### Table of lattice parameter a and Fermi velocity for crystals of the CsCl type

Calculated values of lattice parameter a and Fermi velocity are given for 11 crystals of the CsCl type. All calculations were carried out in CP2K at the PBE+D3 level.

| crystal | a (Å) | mean Fermi velocity (×10⁵ m/s) |
|---|---|---|
| MgAg | 3.346 | 13.55 |
| LiPb | 3.556 | 14.82 |
| SrMg | 4.183 | 5.53 |
| LaHg | 3.872 | 3.51 |
| SrCd | 4.051 | 5.81 |
| BaHg | 4.145 | 6.64 |
| InAg | 3.475 | 12.22 |
| InAu | 3.462 | 10.55 |
| CaHg | 3.746 | 7.93 |
| ZnCu | 2.918 | 13.58 |
| PbBi | 3.999 | 11.77 |

When the crystals are compared in pairs, the one with the larger lattice parameter a usually has the lower Fermi velocity. Compare BaHg and LaHg: the lattice parameter a is larger for BaHg (4.145 Å against 3.872 Å), whereas the Fermi velocity of BaHg is higher (6.64 ×10⁵ m/s against 3.51 ×10⁵ m/s). This does not follow the tendency. The smallest lattice parameter a was calculated for ZnCu, 2.918 Å, whereas SrMg reaches the largest lattice parameter a in the set, 4.183 Å.